Computed density, mean nearest-neighbour distance, formation energy and minimum direct gap for a set of crystals of space group Imm2

This table summarises the density, mean nearest-neighbour distance, formation energy and minimum direct gap of 15 crystals of space group Imm2. Each value comes from an r2SCAN calculation run in VASP.

| crystal | density (g/cm³) | mean nearest-neighbour distance (Å) | formation energy (eV/atom) | minimum direct gap (eV) |
|---|---|---|---|---|
| CsRbPdIBr5 | 4.5 | 2.807 | -1.25 | 0.54 |
| Mg2Hg3Te4Se | 6.1 | 2.753 | -0.54 | 0.51 |
| LaSc3Se6 | 4.8 | 2.681 | -1.92 | 1.00 |
| AlIn2Sb2As | 5.2 | 2.623 | -0.30 | 0.42 |
| In3SbP2 | 5.1 | 2.599 | -0.30 | 0.32 |
| Al2InSbAs2 | 4.6 | 2.544 | -0.41 | 0.89 |
| SiGe5 | 4.9 | 2.419 | 0.01 | 0.90 |
| Ga2InP3 | 4.4 | 2.388 | -0.46 | 1.70 |
| K4HfCS6 | 2.6 | 2.381 | -1.13 | 2.39 |
| Al3Ga2AsP4 | 3.3 | 2.377 | -0.63 | 1.88 |
| Zn2BeS3 | 3.7 | 2.187 | -1.05 | 3.52 |
| Ga2BAs2P | 4.9 | 2.184 | -0.25 | 0.91 |
| B5Sb3As2 | 5.8 | 2.142 | 0.20 | 0.91 |
| Al2InP2N | 3.7 | 2.098 | -0.69 | 1.33 |
| Ga2InN3 | 6.5 | 1.980 | -0.46 | 1.05 |

As a rule, though not in every case, the minimum direct gap is smaller where the density is higher. Ga2InN3 and CsRbPdIBr5 go against this tendency. Ga2InN3 has the higher density (6.5 g/cm³ against 4.5 g/cm³), yet its minimum direct gap is larger (1.05 eV against 0.54 eV). In terms of minimum direct gap, the extremes are Zn2BeS3 (3.52 eV) and In3SbP2 (0.32 eV). For the 4 entries that contain antimony, the mean minimum direct gap comes to 0.64 eV. For all other entries it is 1.43 eV.